Table of ionisation energy, mean nearest-neighbour distance, minimum direct gap and surface energy for films with (001) faces

We calculated the ionisation energy, mean nearest-neighbour distance, minimum direct gap and surface energy of 13 films with (001) faces with PBEsol, using VASP, and the results are given below.

```
crystal	crystal structure	film	ionisation energy (eV)	mean nearest-neighbour distance (Å)	minimum direct gap (eV)	surface energy (J/m²)
BaO2(001)	I4/mmm	6.9 Å	4.4	1.87	2.292	0.285
PbSe(001)	rock salt	9.1 Å	4.5	2.96	0.681	0.290
Ti3O5(001)	Cmcm	5.0 Å	4.8	1.85	0.845	1.011
OsSe2(001)	Pa-3	8.9 Å	4.8	2.40	0.271	1.374
LiScTe4(001)	P2_1/c	10.4 Å	5.0	2.79	0.562	0.354
AlSiP3(001)	Pnma	9.1 Å	5.2	2.24	0.495	0.800
ZnO(001)	rock salt	4.3 Å	5.3	2.11	2.281	0.747
TeO2(001)	P4_12_12	5.6 Å	5.9	1.91	1.252	0.965
HfO2(001)	I4_1/amd	10.5 Å	6.0	2.05	3.720	1.368
KF(001)	rock salt	5.3 Å	6.0	2.60	5.206	0.189
RbCl(001)	rock salt	16.4 Å	6.1	3.25	4.795	0.115
CaI2(001)	Pnnm	13.7 Å	6.1	3.03	3.576	0.278
LiGaO2(001)	P4_12_12	8.0 Å	6.4	1.83	2.649	1.448
```

For ionisation energy, the extremes were LiGaO2(001) at 6.4 eV and BaO2(001) at 4.4 eV. On the whole, the ionisation energy rose with the minimum direct gap, though not in every case. One exception was BaO2(001): its minimum direct gap was larger than that of AlSiP3(001) (2.292 eV against 0.495 eV), yet its ionisation energy was lower (4.4 eV against 5.2 eV). With almost equal minimum direct gap (2.292 eV for BaO2(001), 2.281 eV for ZnO(001)), the two differed clearly in ionisation energy, at 4.4 eV and 5.3 eV.